### Table of density and mean nearest-neighbour distance for crystals that contain lithium

We computed the density and mean nearest-neighbour distance of 11 crystals that contain lithium at the PET-OMAD-S level in UPET 0.3.1, and the table gathers the values. The mean atomic mass in the table is not a calculated quantity. It follows directly from the chemical formula.

```
crystal         structure  density (g/cm³)  mean nearest-neighbour distance (Å)  mean atomic mass (u)
LiGaAgPt            F-43m            10.69                               2.6755                 94.90
LiMoN2               R-3m             5.76                               2.0904                 32.73
LiAl3Ag2Te6          P31m             5.65                               2.7349                 89.10
LiZnPSe4              I-4             4.09                               2.2977                 59.88
NaLiSe       half-Heusler             2.72                               2.7851                 36.30
Li5BrCl4           I4/mmm             2.50                               2.5063                 25.64
Na3LiO2             Pn-3m             2.31                               2.3256                 17.98
NaLiO        half-Heusler             2.22                               2.2353                 15.31
Na3LiS4             P-6m2             2.07                               2.4777                 25.52
Li8S3O              Pm-3m             1.77                               2.2364                 13.97
LiH              P6_3/mmc             0.73                               1.8695                  3.97
```

At the top end of the mean nearest-neighbour distance values sits NaLiSe with 2.7851 Å. At the bottom end is LiH with 1.8695 Å. The mean nearest-neighbour distance and the mean atomic mass largely go together in this set: a larger mean nearest-neighbour distance usually comes with a higher mean atomic mass.

The trend does not hold for Li5BrCl4 and LiZnPSe4. Although the mean nearest-neighbour distance of Li5BrCl4 is larger (2.5063 Å versus 2.2977 Å), its mean atomic mass (25.64 u) is lower than that of LiZnPSe4 (59.88 u). The tendency also fails for Na3LiO2 compared with LiMoN2. The mean nearest-neighbour distance of Na3LiO2 is larger (2.3256 Å against 2.0904 Å), and yet its mean atomic mass is lower than that of LiMoN2 (17.98 u against 32.73 u). Although their mean nearest-neighbour distance is nearly identical, 2.2977 Å for LiZnPSe4 and 2.3256 Å for Na3LiO2, the two differ clearly in mean atomic mass, with 59.88 u and 17.98 u.